For 8 crystals of space group P2/m, we calculated the volume per atom and density of states near the Fermi level with rev-vdW-DF2 in VASP 6.6.1, and the results are collected in the table below.

```
crystal,volume per atom (Å³),DOS within 0.2 eV of the Fermi level (states/eV per atom)
NbCrSe4,21.1,0.5
ReSnTe4,28.1,0.5
HfMoTe2Se2,24.4,0.7
CrPtTe4,25.5,0.4
PdWSe2S2,20.2,0.6
VSbS4,21.1,0.4
ReSnS4,20.1,0.6
ReSnSe4,23.2,0.7
```

- No clear relation between density of states near the Fermi level and volume per atom is apparent in this table.
- The volume per atom grows steadily down the group: ReSnS4 20.1 Å³, ReSnSe4 23.2 Å³, ReSnTe4 28.1 Å³.
- ReSnTe4 shows the largest volume per atom in the set, 28.1 Å³, and ReSnS4 the smallest, 20.1 Å³.
- Of the crystals in the table, 3 contain tellurium. Their mean volume per atom is 26.0 Å³, whereas that of the others is 21.1 Å³.